### Minimum direct gaps calculated for crystals of two elements

Listed below are the minimum direct gaps of 18 crystals of two elements. The values were calculated with Quantum ESPRESSO at the PBEsol+D3(BJ) level. All calculations were carried out on structures previously relaxed with r2SCAN. The mean atomic mass is not a calculated result but follows directly from the chemical formula.

```
crystal             minimum direct gap (eV)  mean atomic mass (u)
SrSe2 (I4/mmm)                          0.8                 81.85
AlSb (zinc blende)                      1.4                 74.37
SnS2 (Fd-3m)                            1.2                 60.94
SrS2 (I4/mmm)                           1.7                 50.58
InF3 (R-3c)                             4.2                 42.95
GaN (wurtzite)                          1.9                 41.87
GaN (zinc blende)                       1.7                 41.87
GaN (P4_2/mnm)                          1.9                 41.87
GaN (rock salt)                         2.9                 41.87
SrO2 (I4/mmm)                           2.8                 39.87
AlP (zinc blende)                       3.1                 28.98
AlN (R3m)                               4.1                 20.49
AlN (NiAs type)                         5.2                 20.49
AlN (rock salt)                         5.7                 20.49
AlN (wurtzite)                          4.1                 20.49
SiC (wurtzite)                          3.9                 20.05
SiC (zinc blende)                       4.5                 20.05
SiO2 (P4_12_12)                         5.7                 20.03
```

- In most cases, the minimum direct gap is smaller where the mean atomic mass is higher.
- An exception is provided by InF3 and SrO2: InF3 has the higher mean atomic mass (42.95 u against 39.87 u), yet its minimum direct gap is larger (4.2 eV against 2.8 eV).
- AlN (NiAs type) and SiC (wurtzite) do not follow the tendency either. With 20.49 u against 20.05 u, the mean atomic mass of AlN (NiAs type) is higher, but its minimum direct gap is larger (5.2 eV against 3.9 eV).
- For the series SrO2 2.8 eV, SrS2 1.7 eV, SrSe2 0.8 eV, obtained by moving one element down its group, each step is accompanied by a decrease in minimum direct gap.